## Results for crystals of space group P4/mmm that contain cobalt: lattice parameter a and maximum atomic spin moment

Below are lattice parameter a and maximum atomic spin moment for 7 crystals of space group P4/mmm that contain cobalt, as obtained from calculations with optB86b-vdW in VASP.

\begin{tabular}{lrr}
\hline
crystal & a (Å) & max. spin moment of an atom (μB) \\
\hline
TlCoF3 & 4.093 & 2.65 \\
RbCoF3 & 4.084 & 2.65 \\
KCoF3 & 4.028 & 2.64 \\
MnFeCo6 & 3.482 & 2.48 \\
Nb2CoRu & 3.032 & 1.21 \\
Co2NiSn & 3.687 & 1.01 \\
Ta2CoRu & 3.043 & 0.85 \\
\hline
\end{tabular}

The data show a tendency for maximum atomic spin moment to increase with lattice parameter a: entries with a larger lattice parameter a mostly have a larger maximum atomic spin moment. The tendency does not hold for Co2NiSn compared with MnFeCo6. With lattice parameter a values of 3.687 Å and 3.482 Å, their maximum atomic spin moments are 1.01 μB and 2.48 μB, so the maximum atomic spin moment of Co2NiSn is smaller. Averaged over the 3 entries that contain fluorine, the lattice parameter a is 4.068 Å, compared with 3.311 Å for the rest.